Listed below are the surface energy and mean nearest-neighbour distance of 15 films that contain sodium, each computed at the PET-OMAD-S level with UPET.

```
crystal	crystal structure	film	surface energy (J/m²)	mean nearest-neighbour distance (Å)
NaC(110)	I4_1/acd	7.1 Å	0.45	1.8921
NaBiF4(11-20)	R-3m	8.0 Å	0.28	2.2371
NaS(10-10)	P-62m	4.4 Å	0.43	2.4172
NaLiCl2(11-20)	R-3m	7.5 Å	0.30	2.4449
Na4SnS4(001)	P-42_1c	14.0 Å	0.38	2.5735
NaBiS2(11-20)	R-3m	12.2 Å	0.48	2.6628
NaLaS2(110)	I4_1/amd	4.1 Å	0.57	2.6675
NaAlGe(100)	P4/nmm	12.4 Å	0.64	2.7357
NaLaZn2Ag2(010)	Cm	4.7 Å	0.82	2.7368
NaMgAs(101)	P4/nmm	11.2 Å	0.77	2.7521
NaInTeSe(100)	C2/m	8.0 Å	0.13	2.7585
K4NaCl5(010)	Immm	12.3 Å	0.12	3.0009
NaCd(010)	Pmmn	7.8 Å	0.31	3.0421
Na3Sn(100)	I4/mmm	9.6 Å	0.35	3.1830
NaBi(110)	P4/mmm	9.6 Å	0.28	3.2534
```

Of the crystals in the table, NaLaZn2Ag2(010) had the highest surface energy (0.82 J/m²) and K4NaCl5(010) the lowest surface energy (0.12 J/m²). Within this table, the surface energy could not be predicted from the mean nearest-neighbour distance. The crystals NaLaZn2Ag2(010) and NaInTeSe(100) had nearly the same mean nearest-neighbour distance (2.7368 Å and 2.7585 Å) but clearly different values of surface energy (0.82 J/m² and 0.13 J/m²).